For 6 crystals of space group Immm, the table lists mean nearest-neighbour distance, density and formation energy. These are calculated values, obtained with PBE+D3(BJ) in GPAW. The mean atomic masses come straight from the chemical formulae rather than from the calculations.

| crystal | mean nearest-neighbour distance (Å) | mean atomic mass (u) | density (g/cm³) | formation energy (eV/atom) |
|---|---|---|---|---|
| NaLi2F3 | 2.0314 | 16 | 2.69 | -2.8933 |
| Na2LiF3 | 2.1606 | 18 | 2.76 | -2.8241 |
| RhP4 | 2.3382 | 45 | 5.14 | -0.0086 |
| CoP4 | 2.3203 | 37 | 4.34 | -0.0078 |
| IrP4 | 2.3423 | 63 | 7.05 | 0.0431 |
| CuSbSe2 | 2.4037 | 86 | 5.30 | 0.0990 |

Of all the crystals here, CuSbSe2 has the largest mean nearest-neighbour distance (2.4037 Å) and NaLi2F3 the smallest (2.0314 Å). If you rank the crystals by mean atomic mass and then by mean nearest-neighbour distance, you get the same list both times.